**Crystals of three elements: formation energy, mean nearest-neighbour distance and density of states near the Fermi level**

For 17 crystals of three elements I ran PBE calculations in VASP. The table gives the resulting formation energy, mean nearest-neighbour distance and density of states near the Fermi level. The mean atomic mass follows from the formula alone.

```
crystal            mean atomic mass (u)  formation energy (eV/atom)  mean nearest-neighbour distance (Å)  DOS within 0.2 eV of the Fermi level (states/eV per atom)
ZnGaCu2 (P4/mmm)                     66                      −0.064                               2.6201                                                       0.25
Ti4HCl (P2/m)                        38                      −0.268                               2.2547                                                       0.95
Cu3SeC (Pmmm)                        56                       0.520                               2.0965                                                       0.76
HfMoN2 (Imm2)                        76                      −0.940                               2.2109                                                       0.37
ZrTaSi2 (Pmm2)                       82                      −0.361                               2.6704                                                       0.54
ZrHfSi2 (P2_1/m)                     81                      −0.879                               2.5999                                                       0.25
ZrHfSi3 (Cc)                         71                      −0.572                               2.5929                                                       0.48
Si3GeC4 (Cm)                         26                       0.422                               1.8039                                                       0.16
HfAgS2 (R3m)                         88                      −0.915                               2.6235                                                       0.41
Zn2RhRu (Heusler)                    84                      −0.062                               2.6210                                                       1.32
OsBC (P6_3mc)                        71                       0.503                               1.8114                                                       0.51
LuInAg2 (Heusler)                   126                      −0.312                               3.0038                                                       0.36
Al2PCl (R-3m)                        30                      −0.301                               2.6218                                                       0.40
TaAlRu2 (Heusler)                   103                      −0.726                               2.6773                                                       0.03
CoNiAs2 (P-3m1)                      67                      −0.271                               2.4190                                                       0.68
GaAg6Bi (Pmm2)                      116                       0.082                               2.9246                                                       0.30
Ga3CoCu (P3m1)                       66                      −0.223                               2.4454                                                       0.31
```

LuInAg2 has the largest mean nearest-neighbour distance in the table, 3.0038 Å. Si3GeC4 has the smallest, 1.8039 Å. A larger mean nearest-neighbour distance tends to go with a higher mean atomic mass, though not in every case. Al2PCl and HfMoN2 go against this. Al2PCl has the larger mean nearest-neighbour distance (2.6218 Å against 2.2109 Å), yet its mean atomic mass is lower: 30 u against 76 u.